### Calculated mean nearest-neighbour distance, formation energy and density of crystals of space group R-3

Listed below are 14 crystals of space group R-3 with their mean nearest-neighbour distance, formation energy and density, all calculated with SevenNet-0 using SevenNet.

| crystal | mean nearest-neighbour distance (Å) | formation energy (eV/atom) | density (g/cm³) |
|---|---|---|---|
| YCu3Se3 | 2.491 | −0.7432 | 6.12 |
| BaBiO3 | 2.307 | −1.8660 | 7.60 |
| HfCdO3 | 2.097 | −2.5637 | 8.30 |
| YCu3Te3 | 2.664 | −0.5354 | 6.55 |
| Th3Au4 | 3.027 | −0.6986 | 14.05 |
| NbCo10Mo | 2.496 | −0.0640 | 9.22 |
| Cu2IrOsO6 | 1.926 | −0.6937 | 9.42 |
| Li3CuF6 | 1.942 | −2.3057 | 3.10 |
| NaNbO3 | 2.011 | −2.4520 | 4.03 |
| MgSiO3 | 1.827 | −2.7263 | 3.67 |
| Li2NbOsO6 | 1.982 | −1.9179 | 6.04 |
| Sc3GaO6 | 2.033 | −3.1311 | 4.36 |
| Y2AlGaO6 | 1.986 | −2.9961 | 5.63 |
| YCu3S3 | 2.375 | −0.8531 | 5.05 |

A higher formation energy mostly goes with a higher density in this table. YCu3S3 and HfCdO3 are one exception to this tendency: YCu3S3 has the higher formation energy (−0.8531 eV/atom against −2.5637 eV/atom), yet its density is lower (5.05 g/cm³ against 8.30 g/cm³). Crystals that contain oxygen, 8 in number, have a mean formation energy of −2.2934 eV/atom, while the rest average −0.8667 eV/atom. Of all entries, NbCo10Mo has the highest formation energy (−0.0640 eV/atom) and Sc3GaO6 the lowest formation energy (−3.1311 eV/atom).